**Defect formation energy and outward shift of the neighbours of point defects in crystals that contain nitrogen**

Below are 7 point defects in crystals that contain nitrogen, each with its defect formation energy and outward shift of the neighbours as calculated with r2SCAN in VASP 6.6.1.

```json
[
  {"crystal": "Sc3AlN4", "crystal structure": "C2/m", "defect": "Sc vacancy (site 2 of 3), cell of 47 atoms", "defect formation energy (eV)": 9.7, "mean outward shift of neighbours (Å)": 0.11},
  {"crystal": "TaMoN2", "crystal structure": "P6_3/mmc", "defect": "Ta-on-Mo antisite, cell of 32 atoms", "defect formation energy (eV)": -1.3, "mean outward shift of neighbours (Å)": 0.00},
  {"crystal": "Sc4InN5", "crystal structure": "R-3m", "defect": "In-on-Sc antisite (site 2 of 2), cell of 30 atoms", "defect formation energy (eV)": 4.6, "mean outward shift of neighbours (Å)": 0.05},
  {"crystal": "TiWN2", "crystal structure": "P3m1", "defect": "W vacancy (site 1 of 2), cell of 31 atoms", "defect formation energy (eV)": 0.7, "mean outward shift of neighbours (Å)": -0.09},
  {"crystal": "Si5GeN8", "crystal structure": "Pm", "defect": "Si vacancy (site 2 of 5), cell of 27 atoms", "defect formation energy (eV)": 12.0, "mean outward shift of neighbours (Å)": 0.10},
  {"crystal": "HfTi2CN2", "crystal structure": "P3m1", "defect": "C vacancy, cell of 23 atoms", "defect formation energy (eV)": 1.8, "mean outward shift of neighbours (Å)": 0.06},
  {"crystal": "Ga6As3P2N", "crystal structure": "Cm", "defect": "P-on-As antisite (site 1 of 3), cell of 36 atoms", "defect formation energy (eV)": -0.2, "mean outward shift of neighbours (Å)": -0.06}
]
```

The outward shift of the neighbours ranges from −0.09 Å for the W vacancy in TiWN2 up to 0.11 Å for the Sc vacancy in Sc3AlN4. Crystals with a higher defect formation energy mostly have a larger outward shift of the neighbours too. Compare the W vacancy in TiWN2 and the Ta-on-Mo antisite in TaMoN2. The defect formation energy of the W vacancy in TiWN2 is higher, 0.7 eV against −1.3 eV, but its outward shift of the neighbours is smaller: −0.09 Å against 0.00 Å. The energies are for neutral defects, and the reference for added or removed atoms is the pure elements.